For 9 films that contain germanium, the table gives density of states near the Fermi level, surface energy and work function. The values come from PBEsol calculations run in VASP.

\begin{tabular}{lrrrrr}
\hline
crystal & crystal structure & film & DOS within 0.2 eV of the Fermi level (states/eV per atom) & surface energy (J/m²) & work function (eV) \\
\hline
Si2GeC(10-10) & P6\_3mc & 14.7 Å & 0.228 & 0.321 & 4.91 \\
Ge3Sn4(001) & C2/m & 12.1 Å & 0.427 & 0.408 & 4.24 \\
SiGe2C(11-20) & P3m1 & 3.5 Å & 0.124 & 0.571 & 4.46 \\
PtGe(001) & Pnma & 12.2 Å & 0.354 & 1.366 & 4.65 \\
PdPtGe2(010) & Pmc2\_1 & 18.4 Å & 0.407 & 1.821 & 4.79 \\
TiSiGe(010) & P2\_1/c & 9.8 Å & 0.621 & 2.066 & 4.05 \\
Fe2SiGe(010) & Pmn2\_1 & 5.5 Å & 0.775 & 2.173 & 4.82 \\
NbWSi3Ge(010) & Amm2 & 6.9 Å & 0.733 & 2.253 & 4.31 \\
Hf3Ge2(100) & P4/mbm & 3.6 Å & 1.413 & 2.407 & 3.98 \\
\hline
\end{tabular}

Density of states near the Fermi level ranges from 0.124 states/eV per atom for SiGe2C(11-20) up to 1.413 states/eV per atom for Hf3Ge2(100). As a rule, the entries with a higher density of states near the Fermi level are also those with a higher surface energy. Ge3Sn4(001) and PtGe(001) go against this: Ge3Sn4(001) has the higher density of states near the Fermi level of the two (0.427 states/eV per atom against 0.354 states/eV per atom), yet its surface energy is lower, 0.408 J/m² against 1.366 J/m².